Calculated band gap and mean nearest-neighbour distance: films with (11-20) faces

For 16 films with (11-20) faces, we calculated the band gap and mean nearest-neighbour distance with LDA, using VASP 6.6.1. The results are collected in the table.

```
crystal	crystal structure	film	band gap (eV)	mean nearest-neighbour distance (Å)
GaAlSb2(11-20)	R3m	6.5 Å	0.00	2.63
NiPt(11-20)	R-3m	6.7 Å	0.00	2.48
HfSiC2(11-20)	P3m1	10.0 Å	1.33	1.90
Li2NbBiO6(11-20)	R-3	7.7 Å	1.08	1.92
HfTiC2(11-20)	R-3m	4.7 Å	0.00	2.14
LuScO3(11-20)	P3m1	6.9 Å	2.98	2.03
Mg5Al6In4(11-20)	–	7 Å, In at the surface	0.00	2.88
CoIr(11-20)	R-3m	6.5 Å	0.00	2.46
WN(11-20)	WC type	7.1 Å	0.00	2.11
IrMo(11-20)	WC type	8.2 Å	0.00	2.59
Al2BiAs(11-20)	R3m	6.3 Å	0.00	2.51
HfTaC2(11-20)	R-3m	9.5 Å	0.00	2.16
ZrTiN2(11-20)	R-3m	4.6 Å	0.00	2.09
ZnPd(11-20)	R-3m	4.2 Å	0.00	2.55
LiBSe2(11-20)	P3m1	3.5 Å	2.20	2.04
ScInCu2O4(11-20)	P-3m1	6.4 Å	0.66	1.85
```

Of all crystals in the table, Mg5Al6In4(11-20) has the largest mean nearest-neighbour distance (2.88 Å), and ScInCu2O4(11-20) has the smallest mean nearest-neighbour distance (1.85 Å). The band gap and the mean nearest-neighbour distance tend to move in opposite directions in this table, although not every pair of crystals follows the pattern. LuScO3(11-20) and ScInCu2O4(11-20) go against this tendency. The band gap is 2.98 eV for LuScO3(11-20) and 0.66 eV for ScInCu2O4(11-20), so it is larger for LuScO3(11-20), but the mean nearest-neighbour distance of LuScO3(11-20) is larger: 2.03 Å compared with 1.85 Å. A further exception appears when LiBSe2(11-20) is compared with Li2NbBiO6(11-20). The band gap of LiBSe2(11-20) is larger, at 2.20 eV versus 1.08 eV, while the mean nearest-neighbour distance of LiBSe2(11-20) is larger, at 2.04 Å versus 1.92 Å.